**Volume per atom and density of states near the Fermi level of crystals of three elements**

This page collects 7 crystals of three elements together with their volume per atom and density of states near the Fermi level, which we calculated with LDA using SIESTA.

```json
[
  {"crystal": "Ta2NbC3", "structure": "Immm", "volume per atom (Å³)": 10.8, "DOS within 0.2 eV of the Fermi level (states/eV per atom)": 0.31},
  {"crystal": "Al3Cu2Ir", "structure": "Cmmm", "volume per atom (Å³)": 12.7, "DOS within 0.2 eV of the Fermi level (states/eV per atom)": 0.24},
  {"crystal": "NbNiSi", "structure": "half-Heusler", "volume per atom (Å³)": 14.5, "DOS within 0.2 eV of the Fermi level (states/eV per atom)": 0.92},
  {"crystal": "TiNb3Ru4", "structure": "Cmmm", "volume per atom (Å³)": 14.9, "DOS within 0.2 eV of the Fermi level (states/eV per atom)": 0.96},
  {"crystal": "Na3InO2", "structure": "Pmmm", "volume per atom (Å³)": 16.3, "DOS within 0.2 eV of the Fermi level (states/eV per atom)": 0.22},
  {"crystal": "SrGa2Pt3", "structure": "P6/mmm", "volume per atom (Å³)": 17.7, "DOS within 0.2 eV of the Fermi level (states/eV per atom)": 0.25},
  {"crystal": "SrGa2Au3", "structure": "P6/mmm", "volume per atom (Å³)": 19.9, "DOS within 0.2 eV of the Fermi level (states/eV per atom)": 0.44}
]
```

No clear trend links the density of states near the Fermi level to the volume per atom in the data shown here. For the 3 crystals that contain niobium, the volume per atom averages 13.4 Å³, whereas the other crystals come to 16.6 Å³ on average.